Below are 11 films that contain oxygen. For each, net spin moment per atom, work function and density of states near the Fermi level were calculated with PBE, using SIESTA. These calculations start from structures relaxed with another method, PBEsol.

```
crystal       crystal structure    film  net moment per atom (μB)  work function (eV)  DOS within 0.2 eV of the Fermi level (states/eV per atom)
TiVO4(100)                 Cmmm   9.7 Å                       0.2                5.87                                                      0.324
CrO2(100)              P4_2/mnm   4.4 Å                       0.7                5.64                                                      0.320
VO2(100)                 rutile   6.8 Å                       0.3                5.58                                                      0.387
TaCrO4(010)                Cmmm   9.8 Å                       0.5                5.24                                                      0.161
MgCuO2(100)              Pmn2_1   8.3 Å                       0.1                5.04                                                      0.553
CaRuO3(100)                Pnma   8.3 Å                       0.3                4.36                                                      0.506
Fe2O3(0001)                R-3c   6.6 Å                       0.9                3.88                                                      0.779
Mn2CoO3(001)               Immm  13.4 Å                       2.0                3.39                                                      0.637
VAlO3(0001)                 R-3  13.6 Å                       0.4                3.09                                                      0.661
Ti3O5(001)                 Cmcm  14.9 Å                       0.0                3.00                                                      0.504
V2O3(0001)                 R-3c   9.5 Å                       0.6                2.78                                                      0.493
```

The density of states near the Fermi level varies without clear relation to the net spin moment per atom.